# Substitution energy and gap between filled and empty levels for vanadium-doped crystals that contain oxygen, as calculated

The table below lists the substitution energy and gap between filled and empty levels of 11 vanadium-doped crystals that contain oxygen, all calculated with r2SCAN in VASP.

| crystal | crystal structure | defect | substitution energy (eV) | gap between filled and empty levels (eV) |
|---|---|---|---|---|
| K3NaSe2O8 | P-3m1 | V-doped, cell of 42 atoms | -3.96 | 0.000 |
| GeSnO4 | Cmmm | V-doped, cell of 24 atoms | -2.61 | 1.226 |
| GeO2 | Pbcn | V-doped, cell of 24 atoms | -2.26 | 0.701 |
| WSnO5 | Pm | V-doped, cell of 28 atoms | 1.38 | 0.000 |
| W3MoO12 | Pmm2 | V-doped, cell of 32 atoms | 1.76 | 0.000 |
| Si2N2O | Cmc2_1 | V-doped, cell of 40 atoms | 1.84 | 0.973 |
| La2Ti2O7 | Cmc2_1 | V-doped, cell of 44 atoms | 2.09 | 1.126 |
| Ba2ZnWO6 | Fm-3m | V-doped, cell of 40 atoms | 2.19 | 0.000 |
| ZrTiO4 | C2/m | V-doped, cell of 36 atoms | 2.26 | 1.314 |
| Zr2HfTiO8 | I-4 | V-doped, cell of 48 atoms | 2.30 | 0.605 |
| ZrHf3O8 | I-42m | V-doped, cell of 24 atoms | 4.15 | 0.623 |

Averaged over the 3 crystals that contain tungsten, the gap between filled and empty levels is 0.000 eV, compared with 0.821 eV for the remaining crystals. Knowing the gap between filled and empty levels of a crystal in this table tells us little about its substitution energy. All defects here are neutral. Their energies are given for atoms exchanged with the pure elements.